All values below come from PET-OMat-S calculations in UPET and give the minimum optical phonon frequency and elastic constant C12 of 14 crystals of space group I4/mmm.

| crystal | min. optical phonon at Γ (cm⁻¹) | C12 (GPa) |
|---|---|---|
| Fe2Ni | 151.4 | 49 |
| Th2BiN2 | 54.4 | 64 |
| Ti2NiSi6 | 133.0 | 75 |
| YAl8Au4 | -28.8 | 76 |
| Co2Ag | 110.2 | 77 |
| CeGa2Co2 | 73.4 | 91 |
| CoIr2Si6 | 84.8 | 99 |
| V8Cr | 146.0 | 133 |
| Nb8Ru | 107.5 | 140 |
| CoNi3 | 207.6 | 154 |
| ZrHf2CN2 | 122.7 | 172 |
| Co2NiCu | 180.3 | 182 |
| HfTi6N7 | 84.8 | 205 |
| LaYB8C4 | -123.1 | 236 |

The highest elastic constant C12 belongs to LaYB8C4 (236 GPa), the lowest to Fe2Ni (49 GPa). Knowing the minimum optical phonon frequency of a crystal here says little about its elastic constant C12. Negative entries in the table mark imaginary frequencies. They show that this form of the structure is not stable.